### Crystals with the rock-salt structure and their calculated density, volume per atom and band gap

This table holds calculated values of the density, volume per atom and band gap for 7 crystals with the rock-salt structure, obtained with revPBE+D3(BJ) in VASP. The mean atomic mass in the table is not a result of the calculations but follows from the formula.

<table>
<tr><th>crystal</th><th>mean atomic mass (u)</th><th>density (g/cm³)</th><th>volume per atom (Å³)</th><th>band gap (eV)</th></tr>
<tr><td>NaCl</td><td>29.22</td><td>2.2</td><td>21.76</td><td>5.50</td></tr>
<tr><td>KBr</td><td>59.50</td><td>2.7</td><td>36.03</td><td>4.72</td></tr>
<tr><td>BaS</td><td>84.70</td><td>4.3</td><td>32.58</td><td>2.21</td></tr>
<tr><td>SrO</td><td>51.81</td><td>5.0</td><td>17.22</td><td>3.42</td></tr>
<tr><td>TiC</td><td>29.94</td><td>5.1</td><td>9.74</td><td>0.00</td></tr>
<tr><td>PbS</td><td>119.63</td><td>7.7</td><td>25.78</td><td>0.41</td></tr>
<tr><td>PbSe</td><td>143.09</td><td>8.3</td><td>28.51</td><td>0.35</td></tr>
</table>

Crystals with a higher density tend to have a smaller band gap, though the relation is not strict. Compared with BaS, SrO has a higher density, 5.0 g/cm³ against 4.3 g/cm³, but a band gap that is larger, 3.42 eV against 2.21 eV. Although SrO and TiC share almost the same density (5.0 g/cm³ and 5.1 g/cm³), their band gap is clearly different, 3.42 eV and 0.00 eV. The band gap is largest for NaCl, at 5.50 eV, and smallest for TiC, at 0.00 eV.